### Crystals of space group Cmmm: degree of spin polarisation near the Fermi level, density of states near the Fermi level and net spin moment per atom

Calculated degree of spin polarisation near the Fermi level, density of states near the Fermi level and net spin moment per atom are given for 12 crystals of space group Cmmm, using WC as implemented in FLEUR MaX-R8.1. All structures had previously been relaxed at the PBEsol level. The mean atomic mass is not a calculated result but follows from the formula.

```
crystal      degree of spin polarisation (%)  mean atomic mass (u)  DOS within 0.2 eV of the Fermi level (states/eV per atom)  net moment per atom (μB)
TiTaO4                                    27                    49                                                      0.577                     0.070
HfTi2CrN4                                 15                    48                                                      0.407                     0.129
HfVSe4                                    82                    91                                                      0.651                     0.182
CoW5                                      18                   163                                                      0.896                     0.272
NbVO4                                     83                    35                                                      0.543                     0.306
CoCu3                                     48                    62                                                      0.685                     0.323
MnPt7                                     22                   178                                                      1.211                     0.526
MnCo2Ni5                                  34                    58                                                      1.179                     1.125
Fe2Ni2PdPt3                               52                   115                                                      0.889                     1.140
Fe2CoNi2Pt3                               38                   109                                                      0.685                     1.265
Fe3Ni                                      4                    57                                                      1.146                     1.879
Fe7Ni                                     20                    56                                                      1.011                     1.944
```

Among all entries, MnPt7 has the highest density of states near the Fermi level at 1.211 states/eV per atom, while HfTi2CrN4 has the lowest at 0.407 states/eV per atom. The data show a tendency for net spin moment per atom to be larger where density of states near the Fermi level is higher. This does not hold for MnPt7 and Fe2CoNi2Pt3: MnPt7 has the higher density of states near the Fermi level (1.211 states/eV per atom against 0.685 states/eV per atom), but its net spin moment per atom is smaller (0.526 μB against 1.265 μB). A further exception is HfVSe4: its density of states near the Fermi level of 0.651 states/eV per atom is higher than the 0.543 states/eV per atom of NbVO4, yet its net spin moment per atom of 0.182 μB is smaller than that of NbVO4 (0.306 μB). The density of states near the Fermi level barely separates CoW5 (0.896 states/eV per atom) from Fe2Ni2PdPt3 (0.889 states/eV per atom), whereas the net spin moment per atom does (0.272 μB versus 1.140 μB). As with any such calculation, the results leave open whether all of these crystals can be made. Several exist only on paper.